## Summary: mean nearest-neighbour distance, formation energy and density of crystals that contain tungsten

Using VASP 6.6.1 with r2SCAN, I calculated the mean nearest-neighbour distance, formation energy and density of 18 crystals that contain tungsten, and these are the values.

| crystal | structure | mean nearest-neighbour distance (Å) | formation energy (eV/atom) | density (g/cm³) |
|---|---|---|---|---|
| Hf3WO8 | C2/m | 2.041 | -3.291 | 9.64 |
| Sr2MnWO6 | Fm-3m | 2.124 | -2.794 | 6.49 |
| TaWO4 | P-42_1m | 1.995 | -2.446 | 10.29 |
| BaWMoPbO8 | I-4 | 1.935 | -2.441 | 6.54 |
| CsLiWO4 | I-4 | 2.003 | -2.433 | 4.45 |
| SrW2O6 | P-31m | 2.038 | -2.418 | 7.10 |
| WO3 | P-42_1m | 1.798 | -2.306 | 6.86 |
| ZrHf2TiWN5 | Imm2 | 2.192 | -1.559 | 11.37 |
| ThWB4 | Cmmm | 2.061 | -0.556 | 11.17 |
| TaWCN | P-6 | 2.072 | -0.526 | 14.29 |
| TiAl6W | P4/mmm | 2.684 | -0.325 | 5.41 |
| TiWMoC2 | R3m | 2.119 | -0.283 | 10.00 |
| NbW4MoC6 | Cm | 2.187 | -0.219 | 12.98 |
| NbReW | Cmme | 2.715 | -0.088 | 15.90 |
| NbW3 | R-3m | 2.764 | -0.061 | 16.36 |
| TaW6Mo | R-3m | 2.753 | -0.060 | 17.75 |
| TaCo6W | P-6m2 | 2.460 | 0.017 | 13.04 |
| TaAlW4Mo2 | P4/mmm | 2.743 | 0.055 | 14.75 |

As a tendency, I see a higher formation energy in the crystals whose density is higher. TaWO4 and TiAl6W go against this. TaWO4 has the higher density of the two (10.29 g/cm³ against 5.41 g/cm³), but its formation energy of -2.446 eV/atom is lower than the -0.325 eV/atom of TiAl6W. At the top of the range in density is TaW6Mo with 17.75 g/cm³, at the bottom CsLiWO4 with 4.45 g/cm³.